Below are calculated volume per atom and density for 11 crystals of space group Im-3m that contain arsenic. Method: PBE, program: VASP 6.6.1. Mean atomic mass is listed for reference. It follows from the formula.

| crystal | volume per atom (Å³) | mean atomic mass (u) | density (g/cm³) |
|---|---|---|---|
| Si3As | 17.12 | 40 | 3.9 |
| B3As4 | 14.06 | 47 | 5.6 |
| Ca3As | 34.88 | 49 | 2.3 |
| ZrB3As4 | 14.94 | 53 | 5.9 |
| SiAs3 | 19.16 | 63 | 5.5 |
| As4S | 21.61 | 66 | 5.1 |
| InAs3 | 21.98 | 85 | 6.4 |
| As4Te3 | 25.43 | 97 | 6.4 |
| Sn4As | 30.95 | 110 | 5.9 |
| Pt4As | 18.19 | 171 | 15.6 |
| Pb4As | 35.03 | 181 | 8.6 |

Of all the crystals here, Ca3As has the lowest density, 2.3 g/cm³, and Pt4As the highest, 15.6 g/cm³. On the whole, mean atomic mass goes up with density: where the density is higher, the mean atomic mass tends to be higher too. B3As4 and As4S go against this. B3As4 has the higher density of the two (5.6 g/cm³ against 5.1 g/cm³), yet its mean atomic mass is lower: 47 u against 66 u. Although As4S has heavier atoms, it is less dense than B3As4, because each atom takes up more room (21.61 Å³ versus 14.06 Å³). Density is the mean atomic mass divided by the volume per atom, so this accounts for the difference. The same thing happens with InAs3 and Sn4As. With 6.4 g/cm³, InAs3 has the higher density (against 5.9 g/cm³ for Sn4As), but its mean atomic mass is lower: 85 u against 110 u. Why is Sn4As less dense than InAs3 when its atoms are heavier? They take up more room, 30.95 Å³ per atom compared with 21.98 Å³. Since density is the mean atomic mass divided by the volume per atom, that is enough to explain it.